## The band gaps of crystals of space group Pc that contain oxygen

For 6 crystals of space group Pc that contain oxygen, the band gaps were calculated with WC using SIESTA 5.4.2, and the results are given in the following table. Before these calculations, the structures had been relaxed using PBEsol. The mean atomic mass did not come from the calculations. It was obtained directly from the formula of each crystal.

```
crystal,mean atomic mass (u),band gap (eV)
VWO4,50,0.00
TiVO4,27,0.00
HfTiO4,48,2.87
ZrTiO4,34,2.88
HfGeO4,53,3.55
ZrHfO4,56,3.84
```

The table showed a tendency for the band gap to be larger in crystals where the mean atomic mass was higher. This tendency did not hold for VWO4 and ZrTiO4. Although VWO4 had the higher mean atomic mass (50 u against 34 u), its band gap of 0.00 eV was smaller than the 2.88 eV of ZrTiO4.

Band gaps calculated with WC are usually smaller than measured ones.